This table collects calculated volume per atom, formation energy and density for 13 crystals of space group P3m1 that contain aluminium. All values come from PET-OMAD-S calculations carried out in UPET. Such calculations leave open whether each of these crystals can be made, and some of them exist only on paper.

```
crystal,volume per atom (Å³),formation energy (eV/atom),density (g/cm³)
Al2Ga3InAs6,23.667,-0.31,4.84
ScAlGa4N6,11.682,-0.91,5.15
MgAl2GeC,15.320,0.12,3.53
Al6PN5,11.720,-1.19,3.10
Ti8Al2C3N3,11.424,-1.27,4.68
ScAlP2,22.915,-0.70,2.43
Y3Al2BN6,13.444,-1.03,4.28
Al2GaSb2P,25.752,-0.21,4.28
Al2In4Sb3P3,27.996,-0.14,4.80
AlGa7P8,20.157,-0.42,3.93
TiAl,16.406,-0.11,3.79
Al3Ga2BN6,10.053,-0.99,4.34
AlB5N6,6.620,-1.16,3.45
```

As a rule, though not without exceptions, the crystals whose volume per atom is larger also have the higher formation energy. One exception is Al2Ga3InAs6: its volume per atom of 23.667 Å³ is larger than the 15.320 Å³ of MgAl2GeC, but its formation energy, −0.31 eV/atom, is lower than that of MgAl2GeC, 0.12 eV/atom. The volume per atom is largest for Al2In4Sb3P3 and smallest for AlB5N6, the two values being 27.996 Å³ and 6.620 Å³. The 6 crystals that contain nitrogen have a mean volume per atom of 10.824 Å³, against 21.745 Å³ for the others.